**Mean nearest-neighbour distance and surface energy of films with (111) faces**

The table below lists the mean nearest-neighbour distance and surface energy of 11 films with (111) faces, all calculated with PET-OMat-S in UPET.

| crystal | crystal structure | film | mean nearest-neighbour distance (Å) | surface energy (J/m²) |
|---|---|---|---|---|
| Co(111) | fcc | 14.0 Å | 2.46 | 2.06 |
| Ni3Cu(111) | Cu3Au type | 4.0 Å | 2.42 | 1.89 |
| TiPt3(111) | Cu3Au type | 4.5 Å | 2.60 | 1.52 |
| Ag(111) | fcc | 9.6 Å | 2.92 | 0.70 |
| MgZr3(111) | Cu3Au type | 7.7 Å | 3.07 | 1.38 |
| MnNi3(111) | Cu3Au type | 6.1 Å | 2.49 | 2.06 |
| VPt3(111) | Cu3Au type | 4.5 Å | 2.58 | 1.47 |
| Au(111) | bcc | 13.1 Å | 2.78 | 0.91 |
| Ti2Ni(111) | antifluorite | 13.3 Å | 2.50 | 1.26 |
| Ni(111) | fcc | 8.1 Å | 2.46 | 2.05 |
| LiZn(111) | Fd-3m | 14.0 Å | 2.61 | 1.21 |

Crystals with a larger mean nearest-neighbour distance tend to have a lower surface energy. The rule does not hold for every pair. MnNi3(111) has a larger mean nearest-neighbour distance than Ni3Cu(111) (2.49 Å against 2.42 Å), yet a higher surface energy (2.06 J/m² against 1.89 J/m²). TiPt3(111) and Ti2Ni(111) also go against the trend: TiPt3(111) has the larger mean nearest-neighbour distance, 2.60 Å against 2.50 Å, yet its surface energy is higher than that of Ti2Ni(111), 1.52 J/m² against 1.26 J/m². Similar mean nearest-neighbour distances, 2.49 Å for MnNi3(111) and 2.50 Å for Ti2Ni(111), go here with clearly different surface energies, 2.06 J/m² and 1.26 J/m². Splitting the table helps: the 4 entries that contain nickel average 1.81 J/m² in surface energy, the remaining ones 1.32 J/m².